# Mean nearest-neighbour distance, density and formation energy of crystals that contain carbon

The table below lists the mean nearest-neighbour distance, density and formation energy of 11 crystals that contain carbon, calculated with LDA in GPAW 26.7.0.

| crystal | mean nearest-neighbour distance (Å) | density (g/cm³) | formation energy (eV/atom) |
|---|---|---|---|
| SrCN2 (R-3m) | 1.565 | 3.3 | -1.013 |
| SiC (rock salt) | 2.009 | 4.1 | 0.421 |
| GeSiC2 (R3m) | 1.753 | 4.5 | 0.299 |
| ZrSiC2 (Cm) | 1.949 | 4.9 | -0.117 |
| SiGe6C3 (Cm) | 2.047 | 5.5 | 0.446 |
| YNbC2 (R-3m) | 2.279 | 6.8 | -0.528 |
| SnPbSeC (P3m1) | 2.426 | 7.3 | 0.568 |
| ZrHfC2 (I4_1/amd) | 2.295 | 10.0 | -0.986 |
| ZrHfC2 (P-6m2) | 2.296 | 10.0 | -0.817 |
| HfNbC2 (I4_1/amd) | 2.239 | 10.8 | -0.852 |
| HfTaNbC3 (I4mm) | 2.210 | 12.1 | -0.794 |

On the whole, the mean nearest-neighbour distance tended to be larger where the density was higher. Comparing HfTaNbC3 with SnPbSeC gave an exception. HfTaNbC3 had a higher density, 12.1 g/cm³ against 7.3 g/cm³, and still a mean nearest-neighbour distance that was smaller, 2.210 Å against 2.426 Å. The density was highest for HfTaNbC3 (12.1 g/cm³) and lowest for SrCN2 (3.3 g/cm³). Taking only the 4 crystals that contain hafnium gave a mean density of 10.7 g/cm³. The other crystals averaged 5.2 g/cm³.